**Table: distance to the site's neighbours, change in volume per atom and density of states near the Fermi level for point defects in crystals that contain niobium**

We calculate distance to the site's neighbours, change in volume per atom and density of states near the Fermi level for 11 point defects in crystals that contain niobium with HSE06, using the unnamed plane-wave code, and list them below.

```json
[
  {"crystal": "Nb", "crystal structure": "bcc", "defect": "3.12% Ba", "mean distance to neighbours (Å)": 2.98, "change in volume (%)": 2.088, "DOS within 0.4 eV of the Fermi level (states/eV per atom)": 1.09},
  {"crystal": "Nb3In", "crystal structure": "Pm-3n", "defect": "Ga-doped, cell of 32 atoms", "mean distance to neighbours (Å)": 2.87, "change in volume (%)": -0.904, "DOS within 0.4 eV of the Fermi level (states/eV per atom)": 1.02},
  {"crystal": "Nb2Ni", "crystal structure": "I4/mcm", "defect": "Mo-doped, cell of 24 atoms", "mean distance to neighbours (Å)": 2.96, "change in volume (%)": -0.702, "DOS within 0.4 eV of the Fermi level (states/eV per atom)": 0.77},
  {"crystal": "NbIr", "crystal structure": "P4/mmm", "defect": "Hf-doped, cell of 32 atoms", "mean distance to neighbours (Å)": 2.86, "change in volume (%)": 0.685, "DOS within 0.4 eV of the Fermi level (states/eV per atom)": 0.65},
  {"crystal": "Nb3Ir", "crystal structure": "Pm-3n", "defect": "12.5% Pt", "mean distance to neighbours (Å)": 2.89, "change in volume (%)": 0.160, "DOS within 0.4 eV of the Fermi level (states/eV per atom)": 0.54},
  {"crystal": "NbS", "crystal structure": "NiAs type", "defect": "Cl-doped, cell of 36 atoms", "mean distance to neighbours (Å)": 2.67, "change in volume (%)": 0.735, "DOS within 0.4 eV of the Fermi level (states/eV per atom)": 0.51},
  {"crystal": "Nb5Si3", "crystal structure": "P6_3/mcm", "defect": "Sb-doped, cell of 32 atoms", "mean distance to neighbours (Å)": 2.88, "change in volume (%)": 1.672, "DOS within 0.4 eV of the Fermi level (states/eV per atom)": 0.41},
  {"crystal": "Nb2Si3C5", "crystal structure": "P3m1", "defect": "B-doped, cell of 40 atoms", "mean distance to neighbours (Å)": 2.08, "change in volume (%)": 0.556, "DOS within 0.4 eV of the Fermi level (states/eV per atom)": 0.25},
  {"crystal": "NbAu2", "crystal structure": "P6/mmm", "defect": "5.56% Pt", "mean distance to neighbours (Å)": 2.84, "change in volume (%)": -0.642, "DOS within 0.4 eV of the Fermi level (states/eV per atom)": 0.25},
  {"crystal": "Nb4N5", "crystal structure": "I4/m", "defect": "C-doped, cell of 36 atoms", "mean distance to neighbours (Å)": 2.14, "change in volume (%)": 0.435, "DOS within 0.4 eV of the Fermi level (states/eV per atom)": 0.16},
  {"crystal": "NbN", "crystal structure": "WC type", "defect": "Cd-doped, cell of 36 atoms", "mean distance to neighbours (Å)": 2.37, "change in volume (%)": 0.926, "DOS within 0.4 eV of the Fermi level (states/eV per atom)": 0.14}
]
```

Sorting by density of states near the Fermi level roughly sorts by distance to the site's neighbours too: the higher the density of states near the Fermi level, the larger the distance to the site's neighbours, on the whole. Not every pair follows the rule. The density of states near the Fermi level of Ga-doped Nb3In is higher than that of Nb3Ir with 12.5% Pt, 1.02 states/eV per atom against 0.54 states/eV per atom, yet its distance to the site's neighbours, 2.87 Å, is smaller than that of Nb3Ir with 12.5% Pt, 2.89 Å. Hf-doped NbIr and Sb-doped Nb5Si3 likewise go against the tendency. The density of states near the Fermi level of Hf-doped NbIr is higher (0.65 states/eV per atom against 0.41 states/eV per atom), while its distance to the site's neighbours is smaller (2.86 Å against 2.88 Å for Sb-doped Nb5Si3). Of all entries, Cd-doped NbN shows the lowest density of states near the Fermi level, 0.14 states/eV per atom, and Nb with 3.12% Ba the highest density of states near the Fermi level, 1.09 states/eV per atom.